# Calculated formation energy, band gap and effective electron mass of crystals of four elements

The values below are formation energy, band gap and effective electron mass of 9 crystals of four elements, computed with WC as implemented in SIESTA.

| crystal | structure | formation energy (eV/atom) | band gap (eV) | electron mass (mₑ) |
|---|---|---|---|---|
| ZnCd4Te4Se | R3m | −0.2880 | 0.5 | 0.06 |
| Zn4Hg4Se3S5 | Cm | −0.5569 | 0.6 | 0.07 |
| Zn2SiSnN4 | Pc | −0.5630 | 1.4 | 0.18 |
| Sc2AlInN4 | P3m1 | −1.4187 | 1.8 | 0.25 |
| ScAl2BiO6 | R3 | −2.7489 | 2.7 | 0.54 |
| Ba2MgB2O6 | R-3m | −2.9553 | 4.8 | 0.48 |
| BaSrTi2O6 | Amm2 | −3.3681 | 1.8 | 0.56 |
| Sr3ZrTi2O9 | P-3m1 | −3.4387 | 2.1 | 0.56 |
| Lu2ScAlO6 | R3 | −3.5773 | 4.5 | 0.60 |

Crystals with a larger effective electron mass mostly have a lower formation energy, though not without exception. ScAl2BiO6 has a larger effective electron mass than Ba2MgB2O6 (0.54 mₑ against 0.48 mₑ), yet its formation energy is higher: −2.7489 eV/atom against −2.9553 eV/atom. The largest effective electron mass in the table belongs to Lu2ScAlO6 (0.60 mₑ), the smallest to ZnCd4Te4Se (0.06 mₑ). A mean effective electron mass of 0.55 mₑ holds for the 5 crystals that contain oxygen, and a mean of 0.14 mₑ for all others.